### Density of states near the Fermi level and Fermi velocity, computed for crystals that contain copper

Calculations with PBEsol in FLEUR gave the density of states near the Fermi level and Fermi velocity of 8 crystals that contain copper shown in the table. Structure relaxation was carried out with r2SCAN prior to the calculations reported here. Unlike the other columns, mean atomic mass does not come from the calculations but from the formula.

| crystal | mean atomic mass (u) | DOS within 0.2 eV of the Fermi level (states/eV per atom) | mean Fermi velocity (×10⁵ m/s) |
|---|---|---|---|
| CuAu2Sn (Heusler) | 144 | 0.27 | 8.9 |
| TaCu (R-3m) | 122 | 0.76 | 5.2 |
| Cu2AuSb (F-43m) | 111 | 0.49 | 5.6 |
| CuAgSn (I4mm) | 97 | 0.29 | 10.4 |
| AlCoCuIr (P3m1) | 85 | 0.93 | 2.4 |
| CoCu2Sn (Heusler) | 76 | 0.83 | 3.6 |
| Cu3Ge (I4/mmm) | 66 | 0.27 | 8.4 |
| CuS (P4_2/mmc) | 48 | 0.38 | 6.3 |

Among the crystals listed, Fermi velocity is highest for CuAgSn and lowest for AlCoCuIr, with 10.4 ×10⁵ m/s and 2.4 ×10⁵ m/s respectively. The data show a general tendency for density of states near the Fermi level to fall as Fermi velocity rises. One exception: Fermi velocity is 10.4 ×10⁵ m/s for CuAgSn and 8.4 ×10⁵ m/s for Cu3Ge, while density of states near the Fermi level is 0.29 states/eV per atom for CuAgSn and 0.27 states/eV per atom for Cu3Ge, so the density of states near the Fermi level of CuAgSn is higher despite its higher Fermi velocity.